Density of states near the Fermi level and maximum atomic spin moment of crystals of space group P4/mmm

All values below are calculated results, not measurements: density of states near the Fermi level and maximum atomic spin moment of 15 crystals of space group P4/mmm, obtained with PBE using FLEUR. Structures were not relaxed at this level but taken from a PBEsol relaxation.

```
crystal     DOS within 0.2 eV of the Fermi level (states/eV per atom)  max. spin moment of an atom (μB)
HfVGe2                                                           0.83                               0.7
Sr2CrCuO4                                                        0.34                               2.8
Co5Si3Ge2                                                        0.58                               0.6
FePd                                                             0.62                               2.9
Sr2VFeO6                                                         0.27                               2.6
Mn5Co4Ni                                                         0.82                               3.1
Ba2NbFeO6                                                        0.25                               3.3
CoCu5                                                            0.56                               1.6
GaFe6Sn                                                          0.50                               2.4
Al3CoCu2                                                         0.32                               0.5
TiAl4Ag2Mo                                                       0.55                               1.1
Mn2NiPt                                                          0.70                               3.5
Mn2ZnAl                                                          0.68                               2.5
Fe2NiRu                                                          1.20                               2.3
Mn2ZnNi                                                          0.58                               3.2
```

The density of states near the Fermi level of Fe2NiRu is the highest in the set (1.20 states/eV per atom), and that of Ba2NbFeO6 is the lowest (0.25 states/eV per atom). I see no consistent connection between density of states near the Fermi level and maximum atomic spin moment in these data. The density of states near the Fermi level of HfVGe2 (0.83 states/eV per atom) is close to that of Mn5Co4Ni (0.82 states/eV per atom). Their maximum atomic spin moment values, 0.7 μB and 3.1 μB, are not.